Below are 7 crystals of three elements. The basal-plane Drude plasma energy and maximum atomic spin moment shown for them are PBEsol results from VASP.

```json
[
  {"crystal": "Cu2AgRu", "structure": "I-4m2", "basal-plane Drude plasma energy (eV)": 2.86, "max. spin moment of an atom (μB)": 0.7},
  {"crystal": "Al2CoNi", "structure": "R3m", "basal-plane Drude plasma energy (eV)": 4.92, "max. spin moment of an atom (μB)": 1.0},
  {"crystal": "TiNi2Cu", "structure": "R3m", "basal-plane Drude plasma energy (eV)": 4.98, "max. spin moment of an atom (μB)": 0.3},
  {"crystal": "AlCoIr2", "structure": "P3m1", "basal-plane Drude plasma energy (eV)": 5.23, "max. spin moment of an atom (μB)": 1.0},
  {"crystal": "CoCu2Pt", "structure": "P4mm", "basal-plane Drude plasma energy (eV)": 5.66, "max. spin moment of an atom (μB)": 1.6},
  {"crystal": "Co2NiCu", "structure": "I4/mmm", "basal-plane Drude plasma energy (eV)": 6.17, "max. spin moment of an atom (μB)": 1.6},
  {"crystal": "CoCuAg", "structure": "P3m1", "basal-plane Drude plasma energy (eV)": 6.66, "max. spin moment of an atom (μB)": 1.6}
]
```

Put the maximum atomic spin moment next to the basal-plane Drude plasma energy. Where the maximum atomic spin moment is larger, the basal-plane Drude plasma energy is mostly higher as well. Cu2AgRu and TiNi2Cu break the pattern. The maximum atomic spin moment of Cu2AgRu is larger: 0.7 μB against 0.3 μB. But its basal-plane Drude plasma energy is lower: 2.86 eV against 4.98 eV. CoCuAg has the highest basal-plane Drude plasma energy here, 6.66 eV. Cu2AgRu has the lowest, 2.86 eV.